Computed formation energy, density of states near the Fermi level and volume per atom of crystals that contain zirconium

We calculated formation energy, density of states near the Fermi level and volume per atom for 10 crystals that contain zirconium. The method was r2SCAN-L. The program was VASP. The results are listed below. The column of mean atomic mass comes from the chemical formula alone.

```json
[
  {"crystal": "Y3ZrN4", "structure": "Cmmm", "formation energy (eV/atom)": -1.93, "DOS within 0.2 eV of the Fermi level (states/eV per atom)": 0.15, "mean atomic mass (u)": 51.7, "volume per atom (Å³)": 13.8},
  {"crystal": "Zr3TaC4", "structure": "Pm-3m", "formation energy (eV/atom)": -0.95, "DOS within 0.2 eV of the Fermi level (states/eV per atom)": 0.21, "mean atomic mass (u)": 62.8, "volume per atom (Å³)": 12.5},
  {"crystal": "Zr3C2N", "structure": "I4/mmm", "formation energy (eV/atom)": -1.35, "DOS within 0.2 eV of the Fermi level (states/eV per atom)": 0.22, "mean atomic mass (u)": 52.0, "volume per atom (Å³)": 12.7},
  {"crystal": "ZrHf3N4", "structure": "Pmmm", "formation energy (eV/atom)": -1.87, "DOS within 0.2 eV of the Fermi level (states/eV per atom)": 0.31, "mean atomic mass (u)": 85.3, "volume per atom (Å³)": 11.7},
  {"crystal": "ZrHf2N2", "structure": "R3m", "formation energy (eV/atom)": -1.58, "DOS within 0.2 eV of the Fermi level (states/eV per atom)": 0.32, "mean atomic mass (u)": 95.2, "volume per atom (Å³)": 14.1},
  {"crystal": "ZrNbC2", "structure": "R-3m", "formation energy (eV/atom)": -0.87, "DOS within 0.2 eV of the Fermi level (states/eV per atom)": 0.33, "mean atomic mass (u)": 52.0, "volume per atom (Å³)": 12.1},
  {"crystal": "ZrV3C4", "structure": "Pm-3m", "formation energy (eV/atom)": -0.50, "DOS within 0.2 eV of the Fermi level (states/eV per atom)": 0.58, "mean atomic mass (u)": 36.5, "volume per atom (Å³)": 10.1},
  {"crystal": "ZrTa2SiC4", "structure": "P3m1", "formation energy (eV/atom)": -0.11, "DOS within 0.2 eV of the Fermi level (states/eV per atom)": 0.62, "mean atomic mass (u)": 66.2, "volume per atom (Å³)": 13.7},
  {"crystal": "Zr2TiSi2", "structure": "P4/mbm", "formation energy (eV/atom)": -0.82, "DOS within 0.2 eV of the Fermi level (states/eV per atom)": 0.98, "mean atomic mass (u)": 57.3, "volume per atom (Å³)": 17.6},
  {"crystal": "Zr3Sn", "structure": "Pm-3n", "formation energy (eV/atom)": -0.35, "DOS within 0.2 eV of the Fermi level (states/eV per atom)": 1.40, "mean atomic mass (u)": 98.1, "volume per atom (Å³)": 22.4}
]
```

Where the formation energy is higher, the density of states near the Fermi level is usually higher too. Compare Zr3TaC4 with ZrHf3N4. The formation energy of Zr3TaC4, -0.95 eV/atom, is higher than the -1.87 eV/atom of ZrHf3N4. The density of states near the Fermi level of Zr3TaC4, 0.21 states/eV per atom, is lower than the 0.31 states/eV per atom of ZrHf3N4. This goes against the tendency. The mean density of states near the Fermi level is 0.25 states/eV per atom for the 4 crystals that contain nitrogen. For the remaining crystals it is 0.69 states/eV per atom.